This entry collects 17 point defects in crystals that contain germanium. For each one I list the change in volume per atom, density of states near the Fermi level and distance to the site's neighbours, calculated in the unnamed code at the PBEsol level.

| crystal | crystal structure | defect | change in volume (%) | DOS within 0.4 eV of the Fermi level (states/eV per atom) | mean distance to neighbours (Å) |
|---|---|---|---|---|---|
| Ta2W3Si8Ge2 | Fmm2 | 16.7% Ga | 0.04 | 0.26 | 2.6659 |
| Cu3Ge | P6_3/mmc | Ag-doped, cell of 24 atoms | 2.29 | 0.27 | 2.6621 |
| TiGe2 | Fddd | Zn-doped, cell of 36 atoms | 0.14 | 0.42 | 2.7525 |
| Si2Ge9C | P3m1 | P-doped, cell of 36 atoms | −0.07 | 0.17 | 2.3835 |
| SiGe6C | P3m1 | In-doped, cell of 32 atoms | 1.29 | 0.15 | 2.5286 |
| Si3GeSn2C4 | R3m | As-doped, cell of 30 atoms | 4.55 | 0.16 | 2.4978 |
| CoNiSiGe | Pmn2_1 | 25% Ga | 4.41 | 0.36 | 2.6031 |
| WSiGe | C2/m | In-doped, cell of 36 atoms | 1.24 | 0.22 | 2.7424 |
| Zn3Pt3Ge2 | Pm | In-doped, cell of 32 atoms | 1.97 | 0.31 | 2.7351 |
| SiGeSn | P3m1 | Tl-doped, cell of 24 atoms | 0.02 | 0.15 | 2.6123 |
| W4Si7Ge | Amm2 | Ni-doped, cell of 36 atoms | −0.14 | 0.30 | 2.5942 |
| Ti2SiGe | Pmmm | Zn-doped, cell of 32 atoms | −0.24 | 0.63 | 2.7622 |
| Nb5Ge3B | P6_3/mcm | 8.33% Sb | 1.21 | 0.50 | 2.9406 |
| Ni2SiGe | P2_1/m | 12.5% Co | −0.52 | 0.30 | 2.5007 |
| Pd2Pt2Si3Ge | Pm | 8.33% Bi, −1.6% biaxial strain in the (001) plane | 3.25 | 0.32 | 2.8298 |
| Si6GeC | R3m | Ga-doped, cell of 32 atoms | −0.38 | 0.12 | 2.2850 |
| Ti2Si3Ge | P2 | 25% Nb | 0.99 | 0.29 | 2.7074 |

Crystals with a higher density of states near the Fermi level mostly have a larger distance to the site's neighbours as well, though not in every case. CoNiSiGe with 25% Ga and In-doped WSiGe do not fit the trend: density of states near the Fermi level 0.36 states/eV per atom against 0.22 states/eV per atom, yet distance to the site's neighbours 2.6031 Å against 2.7424 Å, so the distance to the site's neighbours of CoNiSiGe with 25% Ga is smaller. Ni2SiGe with 12.5% Co and Tl-doped SiGeSn likewise do not fit. I get a higher density of states near the Fermi level for Ni2SiGe with 12.5% Co (0.30 states/eV per atom) than for Tl-doped SiGeSn (0.15 states/eV per atom), and still the distance to the site's neighbours of Ni2SiGe with 12.5% Co (2.5007 Å) is smaller than that of Tl-doped SiGeSn (2.6123 Å). The density of states near the Fermi level runs from 0.12 states/eV per atom for Ga-doped Si6GeC up to 0.63 states/eV per atom for Zn-doped Ti2SiGe.